Work function and density of states near the Fermi level of films with (100) faces

This table holds calculated work function and density of states near the Fermi level for 8 films with (100) faces. The calculations used LDA and were run in PySCF. Structures were taken from an earlier relaxation with PBE.

| crystal | crystal structure | film | work function (eV) | DOS within 0.2 eV of the Fermi level (states/eV per atom) |
|---|---|---|---|---|
| LaGeSn(100) | I-4m2 | 4.3 Å | 3.759 | 0.7 |
| Al5Bi2Sb3(100) | – | 14 Å, Bi at the surface | 4.357 | 0.4 |
| Sn(100) | I4_1/amd | 11.9 Å | 4.426 | 0.5 |
| SnSb(100) | P4/mmm | 9.3 Å | 4.437 | 0.6 |
| W2Mo3(100) | C2/m | 19.4 Å | 4.556 | 0.7 |
| AlSb(100) | I-4m2 | 8.2 Å | 4.654 | 0.5 |
| PdPtSi2(100) | Pmn2_1 | 7.1 Å | 4.994 | 0.4 |
| WSi2(100) | I4/mmm | 8.1 Å | 5.325 | 0.6 |

Of all crystals listed, WSi2(100) has the largest work function (5.325 eV) and LaGeSn(100) the smallest (3.759 eV). The density of states near the Fermi level does not follow the work function in any clear way in these data. Mean work function: 4.207 eV for the 3 crystals that contain tin, 4.777 eV for the rest.